### Calculated formation energies of crystals that contain gallium

For 10 crystals that contain gallium, we calculated the formation energies with PBE, using CP2K 2026.2, and gathered the results in the table. The mean atomic mass is not a calculated result. It follows directly from each crystal's formula.

| crystal | structure | mean atomic mass (u) | formation energy (eV/atom) |
|---|---|---|---|
| NaGaSi2O6 | C2/c | 24 | -2.3978 |
| GaInAg2O4 | P2/m | 58 | -1.0731 |
| ScAl3Ga2N6 | C2/m | 29 | -0.9281 |
| AlGa3In2As6 | Cm | 76 | -0.3215 |
| Al3Ga2Sb2As3 | R3m | 69 | -0.2892 |
| Al2GaSb3 | Imm2 | 81 | -0.1695 |
| HfGa8 | I4/mmm | 82 | -0.0414 |
| GaIn2N3 | P3m1 | 57 | 0.0000 |
| AlGa2Sb2N | I-4m2 | 71 | 0.1575 |
| TaGaGe2 | P6_3mc | 99 | 0.3483 |

TaGaGe2 has the highest formation energy in the table, at 0.3483 eV/atom, and NaGaSi2O6 the lowest, at -2.3978 eV/atom. Crystals with a higher formation energy tend to have a higher mean atomic mass as well, though not in every case. GaIn2N3 and AlGa3In2As6 go against this trend. GaIn2N3 has the higher formation energy (0.0000 eV/atom against -0.3215 eV/atom), yet its mean atomic mass is lower, at 57 u against 76 u.

These calculations say nothing about whether each crystal can be made in practice. Some of them exist only on paper.